The following 14 crystals of four elements are shown with mean nearest-neighbour distance and elastic constant C11. The calculations used SevenNet-l3i5 and were run in SevenNet 0.13.0. The mean atomic mass is not a calculated result. It follows from the formula.

```
crystal              mean nearest-neighbour distance (Å)  C11 (GPa)  mean atomic mass (u)
Y4MgScFe2 (R-3m)                                  3.0816         32                    67
LiDy4MnCd2 (R-3m)                                 3.1039         77                   117
Ca3TiP2C (P-6m2)                                  2.5741         81                    35
Al2GaInSe6 (R3)                                   2.5481         93                    71
Zn3Sn2PbP6 (P-4m2)                                2.4506        106                    69
Al2InAsP2 (P3m1)                                  2.4485        111                    51
TiTaNbSi3 (I4mm)                                  2.5624        215                    68
Ba2TiWO6 (P4/mmm)                                 2.1877        249                    60
NaLaTi2O6 (P4/mmm)                                2.0999        300                    35
LaTaSi2O8 (I-4m2)                                 1.7522        303                    42
Sc2AlInO6 (R3)                                    1.9998        306                    33
TiTa2NbCo8 (P3m1)                                 2.4907        313                    81
ZrHfAl4C5 (R3m)                                   2.0922        351                    40
Sr2CaTa3O9 (P4/mmm)                               2.1886        372                    60
```

Of these crystals, Sr2CaTa3O9 has the highest elastic constant C11, at 372 GPa. Y4MgScFe2 has the lowest elastic constant C11, at 32 GPa. In general, the larger the mean nearest-neighbour distance, the lower the elastic constant C11. Compare TiTa2NbCo8 and Ba2TiWO6. The mean nearest-neighbour distance is larger for TiTa2NbCo8 (2.4907 Å) than for Ba2TiWO6 (2.1877 Å). The elastic constant C11 is higher for TiTa2NbCo8 (313 GPa) than for Ba2TiWO6 (249 GPa). The mean elastic constant C11 is 306 GPa for the 5 crystals that contain oxygen and 153 GPa for the rest.